Lattice parameter c and volume per atom in a set of crystals of space group P4/nmm that contain bromine

Below are lattice parameter c and volume per atom for 7 crystals of space group P4/nmm that contain bromine. They come from calculations with MACE-MPA-0, carried out in MACE.

| crystal | c (Å) | volume per atom (Å³) |
|---|---|---|
| RbKSeBr6 | 10.80 | 35.2 |
| BaBrF | 7.51 | 26.6 |
| PbBrF | 8.15 | 23.9 |
| RbCuAgBr4 | 9.35 | 36.0 |
| BaHBr | 7.59 | 25.6 |
| BaBrCl | 8.27 | 34.0 |
| NdBrO | 7.33 | 20.8 |

In most pairs of crystals, the one with the larger lattice parameter c also has the larger volume per atom. For PbBrF and BaBrF the order is different: PbBrF has the larger lattice parameter c (8.15 Å versus 7.51 Å), while its volume per atom (23.9 Å³) is smaller than that of BaBrF (26.6 Å³). The largest volume per atom in the table belongs to RbCuAgBr4 (36.0 Å³), the smallest to NdBrO (20.8 Å³).